### Computed work function, surface energy and mean nearest-neighbour distance for films with (100) faces

For 12 films with (100) faces, the table gives the work function, surface energy and mean nearest-neighbour distance as obtained from PBE calculations carried out with VASP.

| crystal | crystal structure | film | work function (eV) | surface energy (J/m²) | mean nearest-neighbour distance (Å) |
|---|---|---|---|---|---|
| Ni3Mo(100) | Pmmn | 6.4 Å | 4.944 | 2.238 | 2.49 |
| WP(100) | Pnma | 11.5 Å | 4.918 | 2.207 | 2.46 |
| YPt2Si2(100) | P4/nmm | 8.4 Å | 4.295 | 1.266 | 2.53 |
| Ti2CoNiSi2(100) | Pmn2_1 | 3.7 Å | 4.527 | 2.252 | 2.33 |
| Ag3Sn(100) | Pmmn | 7.3 Å | 4.350 | 0.592 | 2.98 |
| TiMo(100) | Cmmm | 9.5 Å | 3.645 | 2.431 | 2.62 |
| NiRuSi4(100) | C2/m | 18.8 Å | 4.989 | 1.184 | 2.34 |
| LiAl3(100) | I4/mmm | 8.1 Å | 3.987 | 0.899 | 2.78 |
| TaMnSi4(100) | C2/m | 7.8 Å | 4.539 | 1.487 | 2.46 |
| Ti2Si3Ge(100) | C2 | 8.5 Å | 4.209 | 1.665 | 2.56 |
| PdPtF8(100) | C2 | 13.5 Å | 8.621 | 0.414 | 1.92 |
| TiNbSi2(100) | Immm | 7.1 Å | 3.983 | 1.891 | 2.57 |

There is a general tendency in the table for the mean nearest-neighbour distance to be smaller when the work function is larger. Ni3Mo(100) and Ti2CoNiSi2(100) show that the rule can fail. The work function is larger for Ni3Mo(100) (4.944 eV) than for Ti2CoNiSi2(100) (4.527 eV), whereas the mean nearest-neighbour distance is larger for Ni3Mo(100) (2.49 Å) than for Ti2CoNiSi2(100) (2.33 Å). Of the crystals listed, PdPtF8(100) has the largest work function, 8.621 eV, and TiMo(100) the smallest, 3.645 eV.